The table below lists the maximum gap near the Fermi level and maximum shift of a host atom of 9 point defects in crystals that contain germanium, all calculated with GFN1-xTB in tblite.

```
crystal,crystal structure,defect,max. gap near the Fermi level (eV),max. shift of a host atom (Å)
GeC,P-6m2,"Ge interstitial, cell of 37 atoms",0.547,2.151
SiGe5,Imm2,"H interstitial, cell of 31 atoms",0.280,0.472
Si7Ge8Sn,Cm,"Si vacancy (site 1 of 7), cell of 31 atoms",0.254,0.244
Si5Ge3,Amm2,"Si interstitial, +4.5% biaxial strain in the (001) plane, cell of 33 atoms",0.346,0.158
SiGe2,P3m1,"Si vacancy (site 1 of 2), cell of 23 atoms",0.236,0.125
Si7Ge,R3m,"Li interstitial, +1% biaxial strain in the (0001) plane, cell of 33 atoms",0.226,0.089
Si3Ge2,Cm,"Li interstitial, cell of 31 atoms",0.364,0.087
Si3Ge,R3m,"Si-on-Ge antisite, cell of 28 atoms",0.366,0.056
SiGe4,C2/m,"Si-on-Ge antisite (site 3 of 4), cell of 30 atoms",0.293,0.035
```

There is no obvious link between maximum shift of a host atom and maximum gap near the Fermi level among these crystals. At the top end of the maximum gap near the Fermi level range sits the Ge interstitial in GeC with 0.547 eV, and at the bottom end sits the Li interstitial in Si7Ge with 0.226 eV.